Using MACE 0.3.16 with MACE-MPA-0, we computed lattice parameter a, transverse speed of sound and elastic constant C33 for 9 crystals of space group P-4m2 that contain cobalt. The values follow.

```
crystal       a (Å)  transverse speed of sound (km/s)  C33 (GPa)
TiNb3Co8     4.7602                              2.80     296.69
Fe3Co2Pd7    3.8295                              2.80     243.82
TiCo3Pt3Mo   3.8152                              2.91     345.85
Co3Ni3CuPt   3.6283                              3.09     297.15
Co3Ni3PtW    3.6232                              2.97     317.68
FeCo2Ni4Pd   3.6130                              3.23     278.16
TiFe2Co2Ni7  3.5979                              3.48     293.96
Co4Ni3Cu     3.5616                              3.43     300.28
FeCo4Ni3     3.5435                              3.40     295.73
```

The 6 crystals that contain nickel have a mean transverse speed of sound of 3.27 km/s, the others one of 2.84 km/s. Broadly, a crystal with a larger lattice parameter a has a lower transverse speed of sound. An exception: TiFe2Co2Ni7 has the larger lattice parameter a (3.5979 Å against 3.5435 Å for FeCo4Ni3) but a higher transverse speed of sound (3.48 km/s against 3.40 km/s).

Whether every one of these crystals can be made is not shown by such calculations. Some exist only on paper.